Effective hole mass, minimum direct gap and effective electron mass of sheets that contain sulfur

Below are 11 sheets that contain sulfur with their effective hole mass, minimum direct gap and effective electron mass. I computed every value in VASP 6.6.1 at the r2SCAN level. All structures come from an earlier relaxation with PBE+D3(BJ), and I used them as they were.

```
crystal	form	hole mass (mₑ)	minimum direct gap (eV)	electron mass (mₑ)
Pd3P2S8	2 layers	1.165	1.968	2.76
HfSn2S6	2 layers	0.407	1.743	0.62
Mo2SeS3	single layer	0.593	1.815	0.52
MoS2	single layer	0.558	1.901	0.46
HfS2	single layer	0.268	2.423	0.43
HfSeS	3 layers	0.233	1.840	0.41
Zr2Hf2Se3S5	single layer	0.221	1.012	0.40
Hf2TiSnS8	2 layers	0.434	1.038	0.38
PtS2	5 layers	1.236	1.063	0.37
SnSeS	single layer	0.376	1.686	0.35
WS2	single layer	0.409	2.047	0.32
```

- Knowing the effective electron mass of a crystal in this table tells little about its effective hole mass.
- Averaged over the 5 crystals that contain hafnium, the effective hole mass is 0.313 mₑ. For the rest it is 0.723 mₑ.
- In this table PtS2 reaches the largest effective hole mass, 1.236 mₑ, while Zr2Hf2Se3S5 has the smallest effective hole mass, 0.221 mₑ.